Consider the following 7 crystals of two elements. Their volumes per atom were calculated using GPAW at the BLYP level, and the results are given in the table. The mean atomic mass is not a result of the calculations. It follows directly from the chemical formula.

```json
[
  {"crystal": "SnSb (R-3m)", "mean atomic mass (u)": 120.2, "volume per atom (Å³)": 32.14},
  {"crystal": "InPd (rock salt)", "mean atomic mass (u)": 110.6, "volume per atom (Å³)": 22.17},
  {"crystal": "NbRh (P4/mmm)", "mean atomic mass (u)": 97.9, "volume per atom (Å³)": 16.55},
  {"crystal": "NaCl (CsCl type)", "mean atomic mass (u)": 29.2, "volume per atom (Å³)": 22.45},
  {"crystal": "CaO (rock salt)", "mean atomic mass (u)": 28.0, "volume per atom (Å³)": 14.50},
  {"crystal": "MgSi (P4/mmm)", "mean atomic mass (u)": 26.2, "volume per atom (Å³)": 18.54},
  {"crystal": "SiC (P6_3mc)", "mean atomic mass (u)": 20.0, "volume per atom (Å³)": 10.78}
]
```

The mean atomic mass and the volume per atom broadly rise together: the crystals with a higher mean atomic mass are, for the most part, those with a larger volume per atom. Compare InPd with NaCl. The mean atomic mass of InPd is higher (110.6 u against 29.2 u), while its volume per atom is smaller (22.17 Å³ against 22.45 Å³). It is usual for BLYP to give slightly larger volumes than those measured, so the densities it gives are slightly low.